Computed formation energies for crystals of space group P-4m2

We calculated the formation energies of 9 crystals of space group P-4m2 with PBE, using VASP, and collected the results in the table. The mean atomic mass column needs no calculation of the crystal. The formula fixes it.

```
crystal,formation energy (eV/atom),mean atomic mass (u)
Zr2HfNbO8,-3.166,48.5
HfNbSi2O8,-2.367,38.0
Cs2Li2BrCl3,-1.876,58.2
HfTi3S8,-1.019,48.2
Dy2Co3NiGe4,-0.619,85.1
VFeNi3Pt3,-0.280,108.5
SiGe3,0.016,61.5
Ge3Sn,0.040,84.1
GeSnPb14,0.247,193.3
```

Where the mean atomic mass is higher, the formation energy is usually higher too. One pair that goes against it is Dy2Co3NiGe4 (mean atomic mass 85.1 u, formation energy -0.619 eV/atom) and SiGe3 (mean atomic mass 61.5 u, formation energy 0.016 eV/atom). Dy2Co3NiGe4 has the higher mean atomic mass, yet its formation energy is lower. The 3 crystals that contain hafnium have a mean formation energy of -2.184 eV/atom, the others one of -0.412 eV/atom. With 48.5 u and 48.2 u, Zr2HfNbO8 and HfTi3S8 are close in mean atomic mass, yet their formation energy is quite different, -3.166 eV/atom and -1.019 eV/atom.